**Computed lattice parameter b and maximum atomic spin moment of selected crystals of space group P2/m that contain boron**

This table gives lattice parameter b and maximum atomic spin moment for 11 crystals of space group P2/m that contain boron. None of these values are measured. They come from PBE calculations carried out in VASP.

| crystal | b (Å) | max. spin moment of an atom (μB) |
|---|---|---|
| V11CoB8 | 3.03 | 1.23 |
| V11ReB8 | 3.02 | 0.00 |
| MnCoB8 | 2.95 | 0.60 |
| V9Mn3B8 | 3.02 | 0.00 |
| V9Cr3B8 | 3.00 | 0.00 |
| MnWB8 | 2.97 | 0.68 |
| Fe5Ru7B3 | 2.84 | 2.68 |
| V11CrB8 | 3.01 | 0.00 |
| V11FeB8 | 3.02 | 1.48 |
| MnMoB8 | 2.96 | 0.70 |
| MnCrB8 | 2.89 | 0.65 |

Of all the crystals listed, V11CoB8 has the largest lattice parameter b, at 3.03 Å. The smallest value belongs to Fe5Ru7B3, at 2.84 Å. The maximum atomic spin moment and the lattice parameter b do not appear to be related in any clear way for these crystals. For MnCrB8 2.89 Å, MnMoB8 2.96 Å, MnWB8 2.97 Å, where one element moves down its group and the rest is unchanged, the lattice parameter b increases with each step. If we separate out the 6 crystals that contain vanadium, their mean lattice parameter b comes to 3.02 Å, against 2.92 Å for the rest.